## Computed formation energy, lattice parameter a and density for crystals of space group Fm-3m that contain indium

The formation energy, lattice parameter a and density below are computed values. We got them with LDA in VASP 6.6.1, for 11 crystals of space group Fm-3m that contain indium. The mean atomic mass is here for reference. It's fixed by the formula, not computed.

| crystal | formation energy (eV/atom) | a (Å) | density (g/cm³) | mean atomic mass (u) |
|---|---|---|---|---|
| Cs2InTlF6 | -2.70 | 9.2203 | 5.9 | 69.90 |
| In3Au | 0.01 | 7.0694 | 10.2 | 135.36 |
| InPd7 | -0.24 | 7.7723 | 12.2 | 107.47 |
| Sc6In2CN | -1.07 | 8.8334 | 5.1 | 52.54 |
| InCu7 | 0.04 | 7.2927 | 9.6 | 69.96 |
| InPt7 | -0.19 | 7.8711 | 20.2 | 185.05 |
| TaInGe2O6 | -1.75 | 8.0130 | 6.9 | 53.70 |
| CsInF3 | -2.68 | 9.1487 | 5.3 | 60.94 |
| In3Ge | 0.11 | 7.1784 | 7.5 | 104.27 |
| GaIn3 | 0.07 | 7.1780 | 7.4 | 103.55 |
| In2Ni6C | -0.19 | 7.4194 | 9.7 | 65.98 |

The lattice parameter a runs from 7.0694 Å for In3Au up to 9.2203 Å for Cs2InTlF6. Put the formation energy next to the lattice parameter a. Mostly, when one goes up, the other goes down. The trend isn't perfect. Compare In3Ge with In3Au. Formation energy: 0.11 eV/atom and 0.01 eV/atom. Lattice parameter a: 7.1784 Å and 7.0694 Å. So In3Ge has the higher formation energy, but its lattice parameter a is larger.